Elemental crystals: volume per atom and density

The rows hold 10 elemental crystals. Their volume per atom and density are calculated values, obtained with r2SCAN+D3(BJ)-ATM in the unnamed code.

```
crystal       volume per atom (Å³)  density (g/cm³)
O (P4_2/mnm)                 18.05             1.47
C (diamond)                   5.62             3.55
Ti (fcc)                     17.11             4.65
Ti (hcp)                     17.06             4.66
Ti (bcc)                     16.93             4.70
Cu (fcc)                     11.31             9.33
Bi (R-3m)                    35.76             9.70
Mo (bcc)                     15.53            10.26
Ag (fcc)                     17.08            10.49
W (bcc)                      15.81            19.30
```

No clear link between volume per atom and density appears here. Density equals mean atomic mass over volume per atom. Mass in u, volume in Å³, times 1.6605: the result is in g/cm³. The volume per atom ranges from 5.62 Å³ for C to 35.76 Å³ for Bi.